Shortest interatomic distance and density calculated for crystals of the CsCl type that contain cobalt

We calculated the shortest interatomic distance and density of 7 crystals of the CsCl type that contain cobalt with PBEsol in the unnamed plane-wave code. The table gives the values. The mean atomic mass was derived from the formula of each crystal rather than calculated.

| crystal | shortest distance (Å) | mean atomic mass (u) | density (g/cm³) |
|---|---|---|---|
| CoBi | 2.864 | 134.0 | 12.3 |
| ScCo | 2.660 | 51.9 | 6.0 |
| TiCo | 2.547 | 53.4 | 7.0 |
| GaCo | 2.459 | 64.3 | 9.3 |
| AlCo | 2.445 | 43.0 | 6.3 |
| FeCo | 2.425 | 57.4 | 8.7 |
| BeCo | 2.223 | 34.0 | 6.7 |

Crystals with a higher density mostly had a higher mean atomic mass as well. Comparing BeCo with ScCo went against the tendency: the density of BeCo was higher (6.7 g/cm³ against 6.0 g/cm³), yet its mean atomic mass was lower (34.0 u against 51.9 u). ScCo had heavier atoms than BeCo and was still less dense. The reason was the volume per atom, which was 14.5 Å³ for ScCo and 8.4 Å³ for BeCo. The density ranged from 6.0 g/cm³ for ScCo to 12.3 g/cm³ for CoBi, so these two crystals had the lowest and the highest density in the set.